# Calculated formation energy, effective hole mass and minimum direct gap of crystals that contain tellurium

Here are 15 crystals that contain tellurium, each with its formation energy, effective hole mass and minimum direct gap as calculated with PBEsol in VASP.

| crystal | structure | formation energy (eV/atom) | hole mass (mₑ) | minimum direct gap (eV) |
|---|---|---|---|---|
| LiZnPTe4 | I-4 | −0.181 | 0.476 | 1.1 |
| GaInTe5 | I-4 | −0.199 | 0.287 | 0.8 |
| Zn3Cd2HgTe6 | P3m1 | −0.321 | 0.137 | 0.3 |
| ZnCd4Te5 | Cm | −0.378 | 0.150 | 0.7 |
| Zn3PbTe2Se2 | Cm | −0.388 | 0.568 | 1.2 |
| Zn5CdTe5Se | P3m1 | −0.406 | 0.241 | 0.4 |
| NaAl2AgTe4 | I-4 | −0.433 | 0.361 | 1.4 |
| Cd2TeSe | P-4m2 | −0.455 | 0.121 | 0.4 |
| MgZn4CdTe6 | C2 | −0.458 | 0.209 | 1.2 |
| CaGaInTe4 | I-4 | −0.592 | 0.488 | 0.8 |
| Al2Cu2TeS3 | C2 | −0.663 | 0.421 | 1.2 |
| Na2Te | antifluorite | −0.897 | 0.616 | 2.0 |
| Mg5HgTe2Se3S | Cm | −0.935 | 0.451 | 1.3 |
| Sc4Te3Se3 | C2 | −1.305 | 0.367 | 0.7 |
| MgTeH2O5 | C2/c | −1.415 | 2.700 | 2.4 |

The effective hole mass is largest for MgTeH2O5 (2.700 mₑ) and smallest for Cd2TeSe (0.121 mₑ). As a rule, a larger minimum direct gap comes with a larger effective hole mass here, with some exceptions. Compare NaAl2AgTe4 and CaGaInTe4. The minimum direct gap is 1.4 eV for NaAl2AgTe4 and 0.8 eV for CaGaInTe4, so NaAl2AgTe4 has the larger minimum direct gap. Still, its effective hole mass of 0.361 mₑ is smaller than the 0.488 mₑ of CaGaInTe4.